What you see in the table are the densities of states near the Fermi level of 13 crystals of four elements, calculated with PBEsol using ABINIT. The mean atomic mass is just the formula's atomic masses averaged, so it is not an output of the calculations.

| crystal | DOS within 0.2 eV of the Fermi level (states/eV per atom) | mean atomic mass (u) |
|---|---|---|
| GaInSbN (P3m1) | 0.215 | 80 |
| RuWCN (P-6m2) | 0.652 | 78 |
| Al2GaSb2N (P3m1) | 0.271 | 64 |
| ScTaCO (P-6m2) | 0.153 | 63 |
| Ba2CuWO6 (Fm-3m) | 0.401 | 62 |
| Ba2CoWO6 (Fm-3m) | 0.463 | 61 |
| Ga2In2AsN3 (P3m1) | 0.097 | 61 |
| AlIn3P2N2 (P3m1) | 0.140 | 58 |
| RuMoCN (P-6m2) | 0.685 | 56 |
| Ba2FeMoO6 (Fm-3m) | 0.184 | 52 |
| Al2GaAs2N (P3m1) | 0.103 | 48 |
| HfSi4Ge2C3 (I-4m2) | 0.280 | 47 |
| SrCaRu2O6 (I-42m) | 0.603 | 43 |

Of all the crystals here, RuMoCN has the highest density of states near the Fermi level, at 0.685 states/eV per atom, and Ga2In2AsN3 has the lowest, at 0.097 states/eV per atom. The mean atomic mass and the density of states near the Fermi level seem unrelated for these crystals, at least in any way the table makes clear. Take Ba2CuWO6 and Ga2In2AsN3, with mean atomic mass values of 62 u and 61 u. Those are nearly the same, but the density of states near the Fermi level comes out as 0.401 states/eV per atom for Ba2CuWO6 and 0.097 states/eV per atom for Ga2In2AsN3.